**Point defects in crystals that contain mercury: change in volume per atom and distance to the site's neighbours**

The table below lists the calculated change in volume per atom and distance to the site's neighbours of 13 point defects in crystals that contain mercury. All values were obtained with LDA in CP2K 2026.2.

```
crystal     crystal structure                                                                defect  change in volume (%)  mean distance to neighbours (Å)
Na4HgP2                  R-3m                                            Sn-doped, cell of 28 atoms                  3.01                             2.60
HgS               zinc blende                                            Br-doped, cell of 32 atoms                  2.33                             2.89
Ti2HgSn                  Pmmm                                                                25% Bi                  1.81                             2.98
CdHg4Te5                I-4m2                                                              12.5% In                  1.46                             2.85
CdHg2Te3                 P3m1                                            Br-doped, cell of 24 atoms                  1.02                             2.95
Cu2HgSiSe4                I-4                                            Ge-doped, cell of 32 atoms                  0.79                             2.40
Hg4Te3S                 I-42m                                             P-doped, cell of 32 atoms                 -0.53                             2.44
HgZnTe2                  P3m1                                            Sb-doped, cell of 36 atoms                 -0.55                             2.59
CdHgTeS                  P3m1                     11.1% V, +0.8% biaxial strain in the (0001) plane                 -0.59                             2.51
Cu2HgGeS4               I-42m                                            Ga-doped, cell of 32 atoms                 -0.63                             2.33
MgHgS2                    R3m  Ga-doped, +1.5% biaxial strain in the (0001) plane, cell of 28 atoms                 -0.71                             2.31
HgTe              zinc blende                                            As-doped, cell of 32 atoms                 -1.71                             2.55
ZnHgTeS                  Pmm2                                            As-doped, cell of 32 atoms                 -1.77                             2.46
```

The change in volume per atom and the distance to the site's neighbours tend to rise together: a larger change in volume per atom usually comes with a larger distance to the site's neighbours. Not every pair follows the rule. For Ge-doped Cu2HgSiSe4 the change in volume per atom is 0.79 % and for As-doped HgTe it is -1.71 %, yet the distance to the site's neighbours of Ge-doped Cu2HgSiSe4 (2.40 Å) is smaller than that of As-doped HgTe (2.55 Å). The distance to the site's neighbours ranges from 2.31 Å for Ga-doped MgHgS2 to 2.98 Å for Ti2HgSn with 25% Bi. Among the entries, 3 contain cadmium. Their mean distance to the site's neighbours is 2.77 Å, compared with 2.56 Å for the rest.